# Films with (11-20) faces that contain phosphorus: ionisation energy and minimum direct gap

The table below gives calculated ionisation energy and minimum direct gap for 9 films with (11-20) faces that contain phosphorus, obtained with PBEsol as implemented in Quantum ESPRESSO.

```
crystal,crystal structure,film,ionisation energy (eV),minimum direct gap (eV)
B4PN3(11-20),P3m1,4.0 Å,5.10,0.20
Ga2In3As3P2(11-20),R3m,6.2 Å,5.08,0.64
AlGaIn3P5(11-20),R3m,6.1 Å,5.38,0.68
CdSiP2(11-20),–,"8 Å, P at the surface",5.18,0.70
In2AsP(11-20),R3m,10.6 Å,5.00,0.85
BeSiP2(11-20),R3m,7.2 Å,5.50,0.86
MgCd2AsP(11-20),P3m1,4.2 Å,4.94,0.95
Al2GaP3(11-20),P3m1,9.7 Å,5.59,1.09
CsKZn2P2(11-20),–,"8 Å, Cs at the surface",3.04,1.25
```

Across these entries, ionisation energy does not follow minimum direct gap in any obvious way. At 5.59 eV, the ionisation energy of Al2GaP3(11-20) is the highest in the table, whereas that of CsKZn2P2(11-20), at 3.04 eV, is the lowest.